# Mean nearest-neighbour distance and density of crystals that contain molybdenum

We calculated the mean nearest-neighbour distance and density of 15 crystals that contain molybdenum. The method was rVV10, and the runs were done in the unnamed code.

```
crystal      structure  mean nearest-neighbour distance (Å)  density (g/cm³)
W3MoSe8           Imm2                               2.5714              8.3
NbW2MoTe8        P-6m2                               2.7857              8.1
TaMoTe4           P2/m                               2.7970              7.9
TiReMo2Te8        Pmm2                               2.7594              7.5
MoTe2           P6_3mc                               2.7656              7.2
MoBrN            P-6m2                               2.3862              6.7
VMoTe3S           P3m1                               2.6463              6.4
ReMoS4           P-6m2                               2.4308              6.1
Nb2WMoSe4S4         Pm                               2.4959              6.1
ReMo3S8           Pmm2                               2.4250              5.5
ReMo3O12            Pm                               1.8032              5.4
In8MoSe6S         P3m1                               2.6787              5.4
VMo3Te2S6           Pm                               2.4737              5.3
VMo3S8              Pm                               2.4153              4.5
CrMoSe6             Pm                               2.2478              4.4
```

The mean nearest-neighbour distance and the density tend to move together. A larger mean nearest-neighbour distance usually comes with a higher density. There can be exceptions. Not every pair follows this. For In8MoSe6S, the mean nearest-neighbour distance is 2.6787 Å, above the 2.3862 Å of MoBrN. But the density of In8MoSe6S is 5.4 g/cm³, which is lower than the 6.7 g/cm³ of MoBrN. One more exception involves MoTe2 and W3MoSe8. On mean nearest-neighbour distance, MoTe2 is ahead with the larger value: 2.7656 Å against 2.5714 Å. On density, though, MoTe2 comes out lower: 7.2 g/cm³ against 8.3 g/cm³.